### Poisson's ratio and entropy at 298 K of crystals of three elements

For this report, 11 crystals of three elements were studied. Their Poisson's ratio and entropy at 298 K, as calculated with PBEsol in Quantum ESPRESSO 7.5, are shown in the table.

| crystal | structure | Poisson's ratio | entropy at 298 K (J/(K·mol of atoms)) |
|---|---|---|---|
| PtWMo2 | P4/mmm | 0.3097 | 35.6 |
| PtIrSi | half-Heusler | 0.3328 | 29.4 |
| ScAlAu2 | Heusler | 0.4061 | 43.3 |
| Y2HfB6 | R-3m | 0.1373 | 14.7 |
| Ga2PN | P-4m2 | 0.2667 | 22.3 |
| Al3BN4 | P-43m | 0.2403 | 8.9 |
| Zr4CN3 | Pm-3m | 0.2332 | 17.9 |
| NbAlCu2 | Heusler | 0.3839 | 33.9 |
| ZnCd3S4 | P-43m | 0.3577 | 34.6 |
| ZrInN2 | P4/mmm | 0.3206 | 23.5 |
| Al3NiRu2 | P-3m1 | 0.2564 | 23.7 |

On the whole, the entropy at 298 K tends to be higher where the Poisson's ratio is higher. PtIrSi departs from this tendency: its Poisson's ratio is higher than that of PtWMo2 (0.3328 against 0.3097), yet its entropy at 298 K is lower (29.4 J/(K·mol of atoms) against 35.6 J/(K·mol of atoms)). Among these crystals, the Poisson's ratio is highest for ScAlAu2 (0.4061) and lowest for Y2HfB6 (0.1373).